### Bulk modulus, formation energy and linear thermal expansion coefficient at 300 K of crystals of space group F-43m

For 11 crystals of space group F-43m, bulk modulus, formation energy and linear thermal expansion coefficient at 300 K were calculated with PET-OMAD-S using UPET 0.3.1. The results are given below.

```
crystal	bulk modulus (GPa)	formation energy (eV/atom)	linear thermal expansion at 300 K (×10⁻⁶/K)
TaW2Mo	260	-0.09	5.13
TaNbRuW	242	-0.10	6.54
TiTaRuW	227	-0.11	7.16
TaNbW2	226	-0.05	5.86
TiAlIrRu	221	-0.96	7.14
Li2GaPt	87	-0.64	16.64
Li2AgGe	58	-0.34	23.67
Li2AgSn	52	-0.40	22.54
Li2AgPb	44	-0.28	27.77
Na2AuSn	44	-0.27	36.56
Na2AgSn	36	-0.14	35.83
```

Linear thermal expansion coefficient at 300 K and bulk modulus tend to move in opposite directions in this table. Compare TaNbRuW (linear thermal expansion coefficient at 300 K 6.54 ×10⁻⁶/K, bulk modulus 242 GPa) with TaNbW2 (linear thermal expansion coefficient at 300 K 5.86 ×10⁻⁶/K, bulk modulus 226 GPa). Here the crystal with the larger linear thermal expansion coefficient at 300 K has the higher bulk modulus. In the series Li2AgGe 23.67 ×10⁻⁶/K, Li2AgSn 22.54 ×10⁻⁶/K, Li2AgPb 27.77 ×10⁻⁶/K, one element is replaced by the next one down its group at each step. The linear thermal expansion coefficient at 300 K does not change monotonically along it.

It cannot be concluded from these calculations that all of these crystals can be made. Some exist only on paper.